Listed below are the formation energy, mean nearest-neighbour distance, longitudinal speed of sound and elastic constant C44 of 18 crystals of two elements. All values were calculated with MACE-MPA-0 using MACE 0.3.16.

\begin{tabular}{lrrrrr}
\hline
crystal & structure & formation energy (eV/atom) & mean nearest-neighbour distance (Å) & longitudinal speed of sound (km/s) & C44 (GPa) \\
\hline
Sr7Ca & Fm-3m & 0.009 & 4.227 & 3.0 & 11 \\
NaSn3 & Cu3Au type & -0.114 & 3.350 & 3.2 & 16 \\
LuMg2 & cubic Laves & -0.031 & 3.157 & 3.9 & 28 \\
In3Te4 & Fd-3m & -0.298 & 2.925 & 3.0 & 15 \\
In4Au & I4\_1/a & -0.117 & 2.907 & 2.5 & 7 \\
Ca3Au8 & Im-3m & -0.492 & 2.879 & 2.2 & 17 \\
LuAl3 & P6\_3/mmc & -0.398 & 2.820 & 4.5 & 52 \\
CoAg3 & R-3m & 0.262 & 2.779 & 3.8 & 23 \\
TaCu & WC type & 0.284 & 2.767 & 3.4 & 23 \\
Al3Ni & Cu3Au type & -0.222 & 2.691 & 6.2 & 26 \\
MnCu3 & Cu3Au type & 0.089 & 2.619 & 4.8 & 82 \\
NbCu5 & R-3c & 0.153 & 2.595 & 4.9 & 27 \\
Co2Ir & CdI2 type & 0.081 & 2.507 & 5.7 & 114 \\
AlNi & CsCl type & -0.659 & 2.498 & 6.7 & 117 \\
Co4Pd & I4/mmm & 0.050 & 2.478 & 5.8 & 124 \\
Ge5C3 & P-43m & 0.505 & 2.090 & 6.7 & 76 \\
MgO & wurtzite & -2.762 & 1.986 & 8.2 & 56 \\
BaO2 & I4/mmm & -2.036 & 1.890 & 5.0 & 32 \\
\hline
\end{tabular}

The longitudinal speed of sound mostly increases along with the elastic constant C44. MnCu3 does not follow this tendency. Compared with Al3Ni, it has the higher elastic constant C44 (82 GPa against 26 GPa), but the lower longitudinal speed of sound (4.8 km/s against 6.2 km/s). An elastic constant C44 of 124 GPa is calculated for Co4Pd, the highest value in the table. The lowest, 7 GPa, belongs to In4Au. The mean elastic constant C44 is 87 GPa for the 3 crystals that contain cobalt and 39 GPa for all others in the table.